The table lists defect formation energy and maximum shift of a host atom for 17 point defects in crystals that contain silicon, calculated with r2SCAN in GPAW 26.7.0.

```json
[
  {"crystal": "SiC", "crystal structure": "wurtzite", "defect": "Si vacancy, cell of 35 atoms", "defect formation energy (eV)": 7.258, "max. shift of a host atom (Å)": 0.181},
  {"crystal": "Si2GeSnO8", "crystal structure": "Immm", "defect": "O vacancy (next to 2 Si), cell of 35 atoms", "defect formation energy (eV)": 4.297, "max. shift of a host atom (Å)": 0.807},
  {"crystal": "Si5GeSn2", "crystal structure": "P-42m", "defect": "Si interstitial, cell of 33 atoms", "defect formation energy (eV)": 3.911, "max. shift of a host atom (Å)": 0.063},
  {"crystal": "HfSiS", "crystal structure": "P4/nmm", "defect": "S vacancy, cell of 23 atoms", "defect formation energy (eV)": 3.890, "max. shift of a host atom (Å)": 0.062},
  {"crystal": "Si15Ge", "crystal structure": "Amm2", "defect": "Si vacancy (site 7 of 8), cell of 31 atoms", "defect formation energy (eV)": 3.743, "max. shift of a host atom (Å)": 0.143},
  {"crystal": "Si13Ge3", "crystal structure": "R3m", "defect": "Ge vacancy (site 3 of 3), cell of 31 atoms", "defect formation energy (eV)": 3.284, "max. shift of a host atom (Å)": 0.438},
  {"crystal": "Si3Ge", "crystal structure": "Pm", "defect": "Si vacancy (site 9 of 9), cell of 23 atoms", "defect formation energy (eV)": 3.266, "max. shift of a host atom (Å)": 0.319},
  {"crystal": "Si4Ge5Sn2C", "crystal structure": "Cm", "defect": "Ge interstitial, cell of 25 atoms", "defect formation energy (eV)": 3.174, "max. shift of a host atom (Å)": 0.521},
  {"crystal": "Si5Ge3", "crystal structure": "Amm2", "defect": "Ge vacancy (site 2 of 2), cell of 31 atoms", "defect formation energy (eV)": 3.155, "max. shift of a host atom (Å)": 2.211},
  {"crystal": "SiGe", "crystal structure": "P-6m2", "defect": "Si vacancy, cell of 35 atoms", "defect formation energy (eV)": 3.035, "max. shift of a host atom (Å)": 0.240},
  {"crystal": "SiGe2", "crystal structure": "C2/m", "defect": "Ge vacancy (site 2 of 4), cell of 23 atoms", "defect formation energy (eV)": 2.862, "max. shift of a host atom (Å)": 0.289},
  {"crystal": "Si3Ge5", "crystal structure": "P3m1", "defect": "Ge vacancy (site 1 of 5), cell of 31 atoms", "defect formation energy (eV)": 2.849, "max. shift of a host atom (Å)": 2.120},
  {"crystal": "Si6GeSn", "crystal structure": "R3m", "defect": "Ge vacancy, cell of 31 atoms", "defect formation energy (eV)": 2.719, "max. shift of a host atom (Å)": 1.221},
  {"crystal": "Si10Ge12SnPb", "crystal structure": "P1", "defect": "Si vacancy (site 5 of 10), cell of 23 atoms", "defect formation energy (eV)": 2.573, "max. shift of a host atom (Å)": 0.453},
  {"crystal": "W2MoSi6", "crystal structure": "C222", "defect": "W vacancy, cell of 35 atoms", "defect formation energy (eV)": 2.475, "max. shift of a host atom (Å)": 0.125},
  {"crystal": "Hf3Si3P8", "crystal structure": "C2", "defect": "P-on-Si antisite (4-fold site), cell of 28 atoms", "defect formation energy (eV)": 0.425, "max. shift of a host atom (Å)": 0.101},
  {"crystal": "Si3Ge3Sn2", "crystal structure": "Pm", "defect": "Ge-on-Si antisite (next to 1 Ge and 3 Sn), cell of 32 atoms", "defect formation energy (eV)": -0.100, "max. shift of a host atom (Å)": 0.034}
]
```

The maximum shift of a host atom ranges from 0.034 Å for the Ge-on-Si antisite in Si3Ge3Sn2 to 2.211 Å for the Ge vacancy in Si5Ge3. Sorting the entries by maximum shift of a host atom does not produce any clear trend in defect formation energy. Conditions: neutral defects, energies relative to the pure elements as the source and sink of atoms.